## Calculated shear modulus, volume per atom and band gap of crystals of two elements

The table contains 11 crystals of two elements. For each crystal it shows the shear modulus, volume per atom and band gap, calculated with PBE+D3 in CP2K.

```
crystal,structure,shear modulus (GPa),volume per atom (Å³),band gap (eV)
NaCl,rock salt,15,22.923,5.0
LaAs,zinc blende,3,39.119,1.4
BP,R-3m,163,11.617,0.8
AgI,rock salt,12,28.575,0.6
CuBr,zinc blende,11,22.433,0.3
InN,zinc blende,51,16.060,0.0
Li3Pb,Fm-3m,19,18.361,0.0
HgTe,wurtzite,11,35.773,0.0
SiPb3,P3m1,10,36.765,0.0
Sb2Se3,R-3m,22,27.344,0.0
SrTl,CsCl type,14,34.058,0.0
```

BP has the highest shear modulus, 163 GPa. LaAs has the lowest, 3 GPa. As a rule of thumb for this table, the larger the volume per atom, the lower the shear modulus. Not every pair of crystals follows it. The tendency does not hold for SrTl and CuBr. For SrTl, the volume per atom is 34.058 Å³ and the shear modulus is 14 GPa. For CuBr, they are 22.433 Å³ and 11 GPa. So SrTl has the larger volume per atom but the higher shear modulus.

Measured band gaps are usually larger than those calculated with PBE+D3.